Results for point defects in crystals that contain tungsten: maximum gap near the Fermi level, change in volume per atom and substitution energy

Here we collect maximum gap near the Fermi level, change in volume per atom and substitution energy of 6 point defects in crystals that contain tungsten, each value calculated with PBE+D3(BJ) using GPAW 26.7.0.

| crystal | crystal structure | defect | max. gap near the Fermi level (eV) | change in volume (%) | substitution energy (eV) |
|---|---|---|---|---|---|
| WSeS | P-6m2 | V-doped, cell of 24 atoms | 0.644 | -0.94 | -0.216 |
| W2Mo2Se5S3 | P3m1 | V-doped, cell of 36 atoms | 0.284 | -0.56 | 0.046 |
| WMo3Se2S6 | Pmm2 | Br-doped, cell of 24 atoms | 0.524 | 0.02 | 0.999 |
| WMoSe4 | Pmma | I-doped, cell of 24 atoms | 0.501 | 1.58 | 1.486 |
| WMoSeS3 | P3m1 | As-doped, cell of 36 atoms | 0.461 | -0.60 | 1.497 |
| WMo3S8 | Pmm2 | Re-doped, cell of 24 atoms | 0.600 | -0.94 | 1.838 |

Comparing the substitution energy with the maximum gap near the Fermi level across the table reveals no clear pattern. For the substitution energy, Re-doped WMo3S8 leads the table with 1.838 eV, and V-doped WSeS comes last with -0.216 eV.

All defects here are neutral. Their energies assume that atoms are exchanged with the pure elements.